### Crystals of four elements: minimum optical phonon frequency, formation energy and shear modulus

This table gives minimum optical phonon frequency, formation energy and shear modulus for 9 crystals of four elements. Calculations done in MACE at the MACE-MPA-0 level.

| crystal | structure | min. optical phonon at Γ (cm⁻¹) | formation energy (eV/atom) | shear modulus (GPa) |
|---|---|---|---|---|
| Sc2ZrPbO6 | P2_1/c | −89 | −2.9366 | 36.12 |
| Zr2HfSnTe8 | P2/m | 26 | −0.6864 | 7.75 |
| AlCuSb2P2 | C2 | 36 | 0.0304 | 20.60 |
| Al5InSbN5 | P3m1 | 44 | −0.8844 | 40.66 |
| TaNb3CO3 | R3m | 58 | −1.4159 | 74.05 |
| Ba2SrRu3O9 | P4/mmm | 68 | −1.8711 | 59.53 |
| Ta2RuCN2 | Cm | 76 | −0.4386 | 66.86 |
| Na4IrRuO6 | C2 | 102 | −1.3959 | 45.03 |
| Ta2WSi4Ge2 | C2 | 116 | −0.2995 | 145.53 |

Minimum optical phonon frequency runs from −89 cm⁻¹ for Sc2ZrPbO6 up to 116 cm⁻¹ for Ta2WSi4Ge2. Sorting by minimum optical phonon frequency roughly sorts by shear modulus too. A higher minimum optical phonon frequency mostly goes with a higher shear modulus. Not all pairs follow. For Na4IrRuO6, minimum optical phonon frequency is 102 cm⁻¹ and shear modulus is 45.03 GPa. For TaNb3CO3, minimum optical phonon frequency is 58 cm⁻¹ and shear modulus is 74.05 GPa. So the higher minimum optical phonon frequency comes with the lower shear modulus here. Mean minimum optical phonon frequency for the 3 crystals that contain tantalum: 83 cm⁻¹. For the rest: 31 cm⁻¹. Reading the phonon table: negative entries mark imaginary frequencies. Where one appears, the structure is not stable in this form.